So we have 7 sheets that contain sulfur. For each, the table shows the band gap and ionisation energy, calculated with LDA. The code was GPAW with local orbitals. Structures first, then these numbers. The structures were relaxed with rev-vdW-DF2.

| crystal | form | band gap (eV) | ionisation energy (eV) |
|---|---|---|---|
| Ge4TeSeS2 | single layer | 1.125 | 4.783 |
| WS2 | 5 layers | 1.048 | 5.409 |
| WMoS4 | 2 layers | 1.235 | 5.702 |
| GeSnS2 | 2 layers | 0.830 | 5.006 |
| GeS | single layer | 1.548 | 5.201 |
| Sc2Ge2S5 | 2 layers | 0.948 | 6.288 |
| Ge2SeS | single layer | 1.241 | 4.923 |

Sort by the ionisation energy and look at the band gap. It jumps around. No clear relation.